# Gap between filled and empty levels and maximum atomic spin moment of point defects in crystals that contain vanadium

This table lists 12 point defects in crystals that contain vanadium with their gap between filled and empty levels and maximum atomic spin moment. All values were calculated with HSE06 in VASP. These calculations start from structures that had already been relaxed with r2SCAN.

```
crystal   crystal structure                                      defect  gap between filled and empty levels (eV)  max. spin moment of an atom (μB)
YVO4                 I4_1/a                  Ti-doped, cell of 24 atoms                                      0.24                             0.321
TaVO5                P2_1/m                                       10% N                                      0.00                             0.524
CaV2O5                 Pmmn                                    12.5% Nb                                      0.10                             0.998
Mg2V2O7                 P-1                                    3.57% As                                      1.99                             1.049
V2O5                   Pmmn                  As-doped, cell of 28 atoms                                      0.00                             1.150
VAg3Se3S                R3m                  Cl-doped, cell of 32 atoms                                      0.66                             1.307
VSO5                   P4/n            H interstitial, cell of 29 atoms                                      2.66                             1.853
CsVBr3             P6_3/mmc                Cs vacancy, cell of 29 atoms                                      0.12                             2.539
MgVO2                  C2/m                 V vacancy, cell of 31 atoms                                      0.00                             2.564
Li6VCl8               Fm-3m  Cl vacancy (6-fold site), cell of 29 atoms                                      0.97                             2.656
LiVMnO4                Cmcm                                     12.5% N                                      0.12                             4.203
TiVO3                   R3c                  Mn-doped, cell of 40 atoms                                      0.99                             4.478
```

At the top end of the maximum atomic spin moment range stands Mn-doped TiVO3 with 4.478 μB. The bottom end is Ti-doped YVO4 with 0.321 μB. Sorting the entries by maximum atomic spin moment does not put them in any recognisable order of gap between filled and empty levels.